### Point defects in crystals that contain nickel, density of states near the Fermi level and maximum atomic spin moment from calculation

For 12 point defects in crystals that contain nickel, the density of states near the Fermi level and maximum atomic spin moment given below were calculated with r2SCAN using the unnamed plane-wave code.

```
crystal   crystal structure                                       defect  DOS within 0.4 eV of the Fermi level (states/eV per atom)  max. spin moment of an atom (μB)
Ni3Pt            Cu3Au type                                       25% Ag                                                      1.131                               0.9
Ni                      fcc                   Nb-doped, cell of 27 atoms                                                      1.119                               0.8
CoNi9Pd2             P4/mmm                 Pd vacancy, cell of 47 atoms                                                      1.069                               2.1
Th2Ni17            P6_3/mmc  Ni vacancy (10-fold site), cell of 37 atoms                                                      1.057                               0.6
Co5Ni4               I4/mmm     far pair of Au dopants, cell of 27 atoms                                                      0.860                               2.0
Ti3Ni13               P-6m2                                      16.7% V                                                      0.796                               0.9
Ni3W4                  Fmm2                                     6.25% Mn                                                      0.769                               3.2
InNi3            Cu3Au type                   Sb-doped, cell of 32 atoms                                                      0.723                               0.3
FeNi                 P4/mmm                 Fe vacancy, cell of 31 atoms                                                      0.648                               3.1
NbNiGe2              P4/nmm   Ge vacancy (4-fold site), cell of 31 atoms                                                      0.544                               0.3
AlNi                   R-3m                   Mn-doped, cell of 32 atoms                                                      0.461                               3.3
Al4CoNi3             P4/mmm                   Au-doped, cell of 64 atoms                                                      0.381                               1.2
```

Here density of states near the Fermi level gives no clear indication of maximum atomic spin moment.